# Sheets that contain oxygen, electron affinity, ionisation energy and band gap

Calculated electron affinity, ionisation energy and band gap of 6 sheets that contain oxygen are given below. Method: PBE+D3. Program: CP2K 2026.2. All crystal structures come from a prior relaxation with PBE+D3(BJ).

```
crystal           form  electron affinity (eV)  ionisation energy (eV)  band gap (eV)
SnO           4 layers                   3.942                     4.2            0.2
ZnSn2O3   single layer                   2.824                     5.1            2.3
BiIO          2 layers                   4.631                     6.3            1.6
Hg2GeO4   single layer                   4.378                     6.8            2.5
CdBiClO2      2 layers                   4.021                     7.0            3.0
InClO         2 layers                   5.224                     7.7            2.5
```

The largest band gap belongs to CdBiClO2, at 3.0 eV. The smallest belongs to SnO, at 0.2 eV. Band gap and ionisation energy tend to rise together: where band gap is larger, ionisation energy is mostly higher. Against the tendency: band gap 2.3 eV for ZnSn2O3 and 1.6 eV for BiIO, ionisation energy 5.1 eV and 6.3 eV. The ionisation energy of ZnSn2O3 is thus lower despite its larger band gap.